# Minimum direct gap, electron affinity and ionisation energy of films that contain phosphorus

CP2K calculations with revPBE+D3(BJ) gave the minimum direct gap, electron affinity and ionisation energy of the 7 films that contain phosphorus in the table. All crystal structures had been relaxed with PBEsol before these calculations.

```
crystal            crystal structure   film  minimum direct gap (eV)  electron affinity (eV)  ionisation energy (eV)
GaAlP2(010)                   Pmc2_1  6.7 Å                      1.9                     3.6                     5.5
AlGaBP3(010)                    Imm2  3.6 Å                      1.5                     3.9                     5.2
AlGa2In2P5(11-20)                R3m  7.9 Å                      1.7                     3.9                     5.4
AlGaSbP(11-20)                   R3m  8.2 Å                      1.3                     4.0                     5.0
AlIn4Sb2P3(010)                   Cm  4.3 Å                      1.6                     3.6                     5.2
Ga3InAs2P2(010)                   Cm  6.0 Å                      0.7                     4.6                     5.0
AlP(110)                 zinc blende  7.7 Å                      1.8                     4.4                     5.8
```

On the whole, the ionisation energy is higher for crystals whose minimum direct gap is larger. Not every pair fits. Although the minimum direct gap of GaAlP2(010) is larger than that of AlP(110) (1.9 eV, 1.8 eV), its ionisation energy, 5.5 eV, is lower than the 5.8 eV of AlP(110).